## Computed elastic constant C44, mean nearest-neighbour distance and effective hole mass for crystals that contain arsenic

Calculated elastic constant C44, mean nearest-neighbour distance and effective hole mass for 7 crystals that contain arsenic follow. Method: PBEsol+D3, program: SIESTA.

| crystal | C44 (GPa) | mean nearest-neighbour distance (Å) | hole mass (mₑ) |
|---|---|---|---|
| Ca2AsBr (R-3m) | 27.5 | 2.9176 | 0.5 |
| Ca2AsCl (R-3m) | 26.6 | 2.8836 | 0.6 |
| LiZnAs (half-Heusler) | 51.3 | 2.5220 | 0.1 |
| Al2SbAs (P3m1) | 26.4 | 2.5215 | 0.2 |
| GaAs (zinc blende) | 54.8 | 2.4518 | 0.1 |
| AlGa2As3 (P3m1) | 36.6 | 2.4516 | 0.1 |
| Al3SbAsP (P3m1) | 31.5 | 2.4499 | 0.2 |

Of all entries, GaAs shows the highest elastic constant C44 (54.8 GPa) and Al2SbAs the lowest (26.4 GPa). In most pairs of crystals, the one with the larger effective hole mass has the lower elastic constant C44. Ca2AsBr and Al2SbAs break the pattern. Effective hole mass: 0.5 mₑ for Ca2AsBr, 0.2 mₑ for Al2SbAs. Elastic constant C44: 27.5 GPa for Ca2AsBr, 26.4 GPa for Al2SbAs, so the elastic constant C44 of Ca2AsBr is higher.